## Table of volume per atom and density, crystals of space group Imm2

Scope: 11 crystals of space group Imm2. Quantities: volume per atom and density. All were calculated with MACE-MPA-0 in MACE.

```
crystal       volume per atom (Å³)  density (g/cm³)
LuAlGaN3                    10.551             8.23
ZrHf2Ti2N5                  11.070             9.21
Ta2CN                       11.258            14.30
NbIr2RuO8                   11.381             8.59
V3Co2RuSi3                  14.395             5.84
Na2In2SeO3                  17.204             4.86
Ti2Cr2CuAgS8                18.703             3.98
Ce2Al2SiGe                  21.815             5.52
HfPtSe2S2                   22.944             7.18
Sr6GeSnO2                   26.638             4.67
Al2GaSb3                    29.880             4.53
```

The trend is negative. Crystals whose density is higher usually show a smaller volume per atom. HfPtSe2S2 and Na2In2SeO3 go against this. HfPtSe2S2 has the higher density (7.18 g/cm³ against 4.86 g/cm³), yet its volume per atom is larger: 22.944 Å³ against 17.204 Å³.

The mean atomic mass of HfPtSe2S2 is 99.27 u. For Na2In2SeO3 it is 50.32 u. This is why HfPtSe2S2 is denser, even with a larger volume per atom. Density equals mean atomic mass divided by volume per atom. The density ranges from 3.98 g/cm³ for Ti2Cr2CuAgS8 to 14.30 g/cm³ for Ta2CN. Grouped by whether they contain nitrogen: mean density is 10.58 g/cm³ for the 3 that do and 5.65 g/cm³ for those that do not.